**Sheets that contain gallium: band gap and ionisation energy**

The table lists band gap and ionisation energy for 17 sheets that contain gallium, calculated with HSE06@PBE in GPAW 26.7.0. All geometries come from a prior relaxation with PBE+D3(BJ).

```
crystal                                form  band gap (eV)  ionisation energy (eV)
Ga3InSe2S2                     single layer            2.8                    6.44
GaIn2Se3                       single layer            2.3                    6.28
Ga3In3Te2Se4                   single layer            2.2                    5.95
Ga3SeS2                        single layer            3.1                    6.56
GaInSeS       turned 180°, Se over a hollow            1.9                    6.27
GaTe                turned 180°, Te over Ga            1.3                    5.15
GaIn2Se2S                          2 layers            1.7                    6.11
Ga2In2TeS3                     single layer            1.9                    5.85
GaS            turned 180°, S over a hollow            2.8                    6.45
Ga4TeSe2S                          2 layers            2.1                    5.63
GaIn3Se3S                          2 layers            1.7                    6.08
GaSe                               2 layers            2.2                    5.82
GaAgBr4                            2 layers            2.4                    6.99
LiGaCl4                            3 layers            4.6                    8.76
GaTeCl                             2 layers            2.9                    6.98
Ga3Se2S                        single layer            3.0                    6.43
Li3AlGa2S6                         3 layers            3.1                    7.37
```

Where the ionisation energy is higher, the band gap is usually larger too. Counterexample: GaIn2Se2S, ionisation energy 6.11 eV, band gap 1.7 eV, against GaSe, ionisation energy 5.82 eV, band gap 2.2 eV. The ionisation energy is higher for GaIn2Se2S, the band gap smaller. Mean ionisation energy: 5.91 eV for the 5 entries that contain tellurium, 6.63 eV for the rest. The ionisation energy ranges from 5.15 eV for GaTe to 8.76 eV for LiGaCl4.